# Films that contain arsenic, computed band gap and ionisation energy

The table lists band gap and ionisation energy for 9 films that contain arsenic, calculated with WC in GPAW. Before this step, each structure was relaxed with PBE.

| crystal | crystal structure | film | band gap (eV) | ionisation energy (eV) |
|---|---|---|---|---|
| GaInAsN(11-20) | R3m | 3.8 Å | 1.780 | 5.32 |
| Ga5AsP4(010) | Cm | 7.9 Å | 1.189 | 5.32 |
| In2AsP(11-20) | P3m1 | 8.6 Å | 1.237 | 5.19 |
| Ga2AsP(11-20) | R3m | 8.0 Å | 1.128 | 5.19 |
| Al3SbAs2(11-20) | P3m1 | 8.3 Å | 0.932 | 5.01 |
| Al2InSb2As(11-20) | P3m1 | 6.6 Å | 0.249 | 4.99 |
| Ga3SbAsP(11-20) | P3m1 | 8.2 Å | 0.931 | 4.92 |
| InAs(110) | zinc blende | 10.9 Å | 0.532 | 4.87 |
| InBBiAs(11-20) | R3m | 8.3 Å | 0.456 | 4.41 |

The 4 crystals that contain gallium have a mean ionisation energy of 5.19 eV. The others average 4.89 eV. Band gap and ionisation energy tend to rise together: where band gap is larger, ionisation energy is usually higher. The tendency does not hold for InAs(110) and Al2InSb2As(11-20). Despite a larger band gap (0.532 eV against 0.249 eV), InAs(110) has a lower ionisation energy, 4.87 eV against 4.99 eV.